**Change in volume per atom, distance to the site's neighbours and gap between filled and empty levels for a set of point defects in crystals that contain hafnium**

Using LDA in the unnamed plane-wave code, I worked out the change in volume per atom, distance to the site's neighbours and gap between filled and empty levels for 6 point defects in crystals that contain hafnium, and these calculated values make up the table below.

| crystal | crystal structure | defect | change in volume (%) | mean distance to neighbours (Å) | gap between filled and empty levels (eV) |
|---|---|---|---|---|---|
| ZrHfO4 | P-4m2 | 3.12% N | 0.4 | 2.4217 | 0.202 |
| Zr2HfTiO8 | I-4 | Bi-doped, cell of 48 atoms | 1.5 | 2.1567 | 0.140 |
| Hf3Ti3N4O6 | Amm2 | F-doped, cell of 48 atoms | 0.4 | 2.1401 | 0.000 |
| ZrHfSi2O8 | I-4m2 | Ga-doped, cell of 48 atoms | 1.4 | 1.7887 | 0.000 |
| Sr2HfSnO6 | C2/m | 4.17% F | 1.8 | 2.2445 | 0.000 |
| HfMnO3 | R3c | In-doped, cell of 40 atoms | 1.8 | 2.3270 | 0.020 |

Broadly speaking, the distance to the site's neighbours and the gap between filled and empty levels rise together, though there are some exceptions. Sr2HfSnO6 with 4.17% F goes against this. Its distance to the site's neighbours is larger than that of Bi-doped Zr2HfTiO8 (2.2445 Å against 2.1567 Å), yet its gap between filled and empty levels is smaller (0.000 eV against 0.140 eV). Bi-doped Zr2HfTiO8 and F-doped Hf3Ti3N4O6 have almost the same distance to the site's neighbours (2.1567 Å and 2.1401 Å), but their gap between filled and empty levels differs clearly, at 0.140 eV and 0.000 eV.